For 12 crystals of space group R3, the maximum zone-centre phonon frequency without LO shift, elastic constant C12 and longitudinal speed of sound were calculated with SevenNet-l3i5 using SevenNet 0.13.0, and the results are collected in the table below.

| crystal | max. phonon at Γ, no LO shift (cm⁻¹) | C12 (GPa) | longitudinal speed of sound (km/s) |
|---|---|---|---|
| Li2PbTeO6 | 645.7 | 52.76 | 5.3 |
| NaLiBi2O6 | 592.1 | 73.23 | 3.5 |
| Al3GaIn4S12 | 345.8 | 75.85 | 5.2 |
| LiAlSn2O6 | 670.6 | 107.69 | 6.6 |
| ZnCdGe2O6 | 648.2 | 121.34 | 5.1 |
| AlBi3O6 | 579.5 | 129.68 | 3.6 |
| Lu2GaInO6 | 603.8 | 135.97 | 5.5 |
| YScAlBiO6 | 634.6 | 138.70 | 6.0 |
| Sc2AlInO6 | 643.5 | 141.82 | 7.6 |
| LuAl2GaO6 | 679.6 | 153.19 | 6.8 |
| LuGa3O6 | 625.8 | 154.85 | 5.9 |
| Ti3AlO6 | 605.2 | 174.32 | 8.1 |

The highest elastic constant C12 in the table belongs to Ti3AlO6, at 174.32 GPa, and the lowest to Li2PbTeO6, at 52.76 GPa. Crystals with a higher longitudinal speed of sound generally have a higher elastic constant C12 as well, although the trend is not without exceptions. Li2PbTeO6 and AlBi3O6 go against this tendency. Li2PbTeO6 has the higher longitudinal speed of sound (5.3 km/s against 3.6 km/s), yet its elastic constant C12 is lower (52.76 GPa against 129.68 GPa). Another such case is LiAlSn2O6. Its longitudinal speed of sound is higher than that of Lu2GaInO6 (6.6 km/s and 5.5 km/s respectively), yet its elastic constant C12 is lower (107.69 GPa as opposed to 135.97 GPa). The 3 crystals that contain lithium have a mean elastic constant C12 of 77.89 GPa, compared with 136.19 GPa for the rest.